For 17 crystals that contain indium, the bulk modulus, c-axis phonon-limited electron mobility at 300 K, shear modulus and elastic constant C11 were calculated with PBEsol using Quantum ESPRESSO. The results are collected in the following table. For the mobility, the bands were fitted to HSE06 in VASP, and the electron–phonon couplings come from a GGA in Quantum ESPRESSO.

```json
[
  {"crystal": "AlInO3 (R3m)", "bulk modulus (GPa)": 197.3, "c-axis phonon-limited electron mobility at 300 K (cm²/(V s))": 285, "shear modulus (GPa)": 89, "C11 (GPa)": 304.65},
  {"crystal": "Al2InN3 (I-4m2)", "bulk modulus (GPa)": 177.7, "c-axis phonon-limited electron mobility at 300 K (cm²/(V s))": 791, "shear modulus (GPa)": 88, "C11 (GPa)": 329.78},
  {"crystal": "AlInP2 (R3m)", "bulk modulus (GPa)": 75.9, "c-axis phonon-limited electron mobility at 300 K (cm²/(V s))": 348, "shear modulus (GPa)": 38, "C11 (GPa)": 133.71},
  {"crystal": "GaInN2 (R3m)", "bulk modulus (GPa)": 155.5, "c-axis phonon-limited electron mobility at 300 K (cm²/(V s))": 2797, "shear modulus (GPa)": 70, "C11 (GPa)": 263.05},
  {"crystal": "Sc2InN3 (I4/mmm)", "bulk modulus (GPa)": 201.0, "c-axis phonon-limited electron mobility at 300 K (cm²/(V s))": 0, "shear modulus (GPa)": 132, "C11 (GPa)": 403.02},
  {"crystal": "AlInAs2 (P-4m2)", "bulk modulus (GPa)": 63.6, "c-axis phonon-limited electron mobility at 300 K (cm²/(V s))": 2609, "shear modulus (GPa)": 32, "C11 (GPa)": 114.62},
  {"crystal": "AlInP2 (P-4m2)", "bulk modulus (GPa)": 76.6, "c-axis phonon-limited electron mobility at 300 K (cm²/(V s))": 432, "shear modulus (GPa)": 38, "C11 (GPa)": 136.51},
  {"crystal": "KInS2 (R-3m)", "bulk modulus (GPa)": 48.5, "c-axis phonon-limited electron mobility at 300 K (cm²/(V s))": 125, "shear modulus (GPa)": 26, "C11 (GPa)": 88.01},
  {"crystal": "ScInN2 (R3m)", "bulk modulus (GPa)": 142.1, "c-axis phonon-limited electron mobility at 300 K (cm²/(V s))": 634, "shear modulus (GPa)": 46, "C11 (GPa)": 230.73},
  {"crystal": "YInN2 (P3m1)", "bulk modulus (GPa)": 112.9, "c-axis phonon-limited electron mobility at 300 K (cm²/(V s))": 319, "shear modulus (GPa)": 35, "C11 (GPa)": 191.93},
  {"crystal": "Sc2InN3 (P-3m1)", "bulk modulus (GPa)": 201.8, "c-axis phonon-limited electron mobility at 300 K (cm²/(V s))": 178, "shear modulus (GPa)": 125, "C11 (GPa)": 401.50},
  {"crystal": "InB2PN2 (I-4m2)", "bulk modulus (GPa)": 188.5, "c-axis phonon-limited electron mobility at 300 K (cm²/(V s))": 222, "shear modulus (GPa)": 118, "C11 (GPa)": 361.27},
  {"crystal": "InBSbP (P3m1)", "bulk modulus (GPa)": 77.4, "c-axis phonon-limited electron mobility at 300 K (cm²/(V s))": 485, "shear modulus (GPa)": 47, "C11 (GPa)": 145.14},
  {"crystal": "Ga2InN3 (P3m1)", "bulk modulus (GPa)": 164.9, "c-axis phonon-limited electron mobility at 300 K (cm²/(V s))": 2233, "shear modulus (GPa)": 79, "C11 (GPa)": 287.82},
  {"crystal": "AlIn2N3 (I-4m2)", "bulk modulus (GPa)": 155.8, "c-axis phonon-limited electron mobility at 300 K (cm²/(V s))": 1303, "shear modulus (GPa)": 68, "C11 (GPa)": 272.77},
  {"crystal": "InBN2 (P-4m2)", "bulk modulus (GPa)": 220.0, "c-axis phonon-limited electron mobility at 300 K (cm²/(V s))": 686, "shear modulus (GPa)": 114, "C11 (GPa)": 399.92},
  {"crystal": "AlInAsP (P3m1)", "bulk modulus (GPa)": 69.4, "c-axis phonon-limited electron mobility at 300 K (cm²/(V s))": 698, "shear modulus (GPa)": 34, "C11 (GPa)": 119.22}
]
```

The crystals GaInN2 and Sc2InN3 (I4/mmm) mark the two ends of the range in c-axis phonon-limited electron mobility at 300 K, with 2797 cm²/(V s) and 0 cm²/(V s), respectively. Within this set, the c-axis phonon-limited electron mobility at 300 K shows no evident dependence on the shear modulus.